Calculated defect formation energy, outward shift of the neighbours and density of states near the Fermi level for point defects in crystals that contain titanium

The values of defect formation energy, outward shift of the neighbours and density of states near the Fermi level shown here for 10 point defects in crystals that contain titanium were obtained from calculations with PBEsol, run in the unnamed plane-wave code.

```
crystal     crystal structure                                                                        defect  defect formation energy (eV)  mean outward shift of neighbours (Å)  DOS within 0.4 eV of the Fermi level (states/eV per atom)
Hf2TiVO8                 P2/m                            O vacancy (next to 2 Hf and 1 V), cell of 23 atoms                          5.56                                  0.08                                                       0.32
Ti2SiGe                  P2/m  Si-on-Ti antisite, +1.5% biaxial strain in the (001) plane, cell of 24 atoms                          1.47                                  0.01                                                       0.61
MgTiCo6C2              P4/mmm                                           Ti-on-Mg antisite, cell of 40 atoms                         −0.83                                 −0.10                                                       0.61
TiAl2NiCu4               Pmmm                                           Ni-on-Ti antisite, cell of 32 atoms                          0.11                                 −0.03                                                       0.54
Hf4TiC2N3                 R3m                             Ti-on-Hf antisite (site 3 of 4), cell of 30 atoms                          0.28                                 −0.04                                                       0.26
Hf2Ti5N7                 C2/m                                     N vacancy (site 4 of 4), cell of 27 atoms                          3.07                                  0.08                                                       0.41
TiW2CN2                 P-6m2                                             C-on-N antisite, cell of 24 atoms                          1.71                                  0.00                                                       0.29
Zr2HfTi2N5               C2/m                                                  Ti vacancy, cell of 29 atoms                          3.00                                  0.12                                                       0.27
TiAl6Mo                  C2/m                    Al vacancy (next to 8 Al, 3 Mo and 1 Ti), cell of 23 atoms                          2.09                                 −0.06                                                       0.42
ZrTiN                    Cmmm                           N vacancy (next to 4 Ti and 2 Zr), cell of 23 atoms                          4.43                                  0.06                                                       0.66
```

As a rule, though not without exceptions, the outward shift of the neighbours is larger for crystals whose defect formation energy is higher. The comparison of the Al vacancy in TiAl6Mo with the Si-on-Ti antisite in Ti2SiGe runs against the tendency: the defect formation energy of the Al vacancy in TiAl6Mo is higher (2.09 eV against 1.47 eV), whereas its outward shift of the neighbours is smaller (−0.06 Å against 0.01 Å). The comparison of the N vacancy in ZrTiN with the Ti vacancy in Zr2HfTi2N5 also runs against the tendency. The defect formation energy of the N vacancy in ZrTiN is higher (4.43 eV versus 3.00 eV), but its outward shift of the neighbours is smaller (0.06 Å versus 0.12 Å). In defect formation energy, the table spans from the Ti-on-Mg antisite in MgTiCo6C2, at −0.83 eV, up to the O vacancy in Hf2TiVO8, at 5.56 eV. The defect energies are given for neutral defects, with atoms exchanged with the pure elements.